## A table of density and shear modulus for crystals that contain copper

Calculated density and shear modulus are given for 14 crystals that contain copper, using r2SCAN as implemented in VASP. No calculation enters the mean atomic mass, which is fixed by the formula.

| crystal | structure | mean atomic mass (u) | density (g/cm³) | shear modulus (GPa) |
|---|---|---|---|---|
| Al2CuAuSe4 | I-4 | 78.80 | 5.727 | 17.2 |
| In4CuAgAs2Te4 | C222 | 107.58 | 5.789 | 20.2 |
| AlCdCuHgSe4 | I-4 | 89.93 | 5.942 | 21.2 |
| Cu2HgSiTe3S | Cm | 96.33 | 6.224 | 24.1 |
| Cu2HgSiTe4 | I-42m | 108.27 | 6.416 | 24.1 |
| AlCuTe2 | I-42d | 86.43 | 5.241 | 27.4 |
| Y2CuAgO4 | P-6m2 | 51.65 | 5.389 | 33.0 |
| Y2InCu | P4/mmm | 89.04 | 6.125 | 35.1 |
| NiCuO2 | Pmmm | 38.56 | 6.227 | 38.7 |
| CuAg3 | Cu3Au type | 96.79 | 10.082 | 40.8 |
| CuSbN2 | I-42d | 53.33 | 6.642 | 41.9 |
| Cu3Pd | Cu3Au type | 74.26 | 9.912 | 52.0 |
| NiCu3 | Cu3Au type | 62.33 | 9.274 | 57.2 |
| Ni7Cu | Fm-3m | 59.30 | 9.276 | 96.6 |

With 96.6 GPa, the shear modulus of Ni7Cu is the highest in the set. At the other end, Al2CuAuSe4 has 17.2 GPa. The data show a tendency for shear modulus to be higher where density is higher.

An exception is In4CuAgAs2Te4, whose density of 5.789 g/cm³ exceeds that of AlCuTe2 (5.241 g/cm³), yet whose shear modulus (20.2 GPa) is lower than that of AlCuTe2 (27.4 GPa). A further exception is AlCdCuHgSe4: its density of 5.942 g/cm³ is higher than the 5.389 g/cm³ of Y2CuAgO4, yet its shear modulus of 21.2 GPa is lower than that of Y2CuAgO4 (33.0 GPa). The 3 crystals that contain nickel have a mean shear modulus of 64.2 GPa, the others 30.6 GPa. NiCu3 and Ni7Cu have nearly equal densities (9.274 g/cm³ and 9.276 g/cm³) but clearly different shear moduli (57.2 GPa and 96.6 GPa).

Whether each of these crystals can be synthesised is not settled by such calculations. Some of them exist only on paper.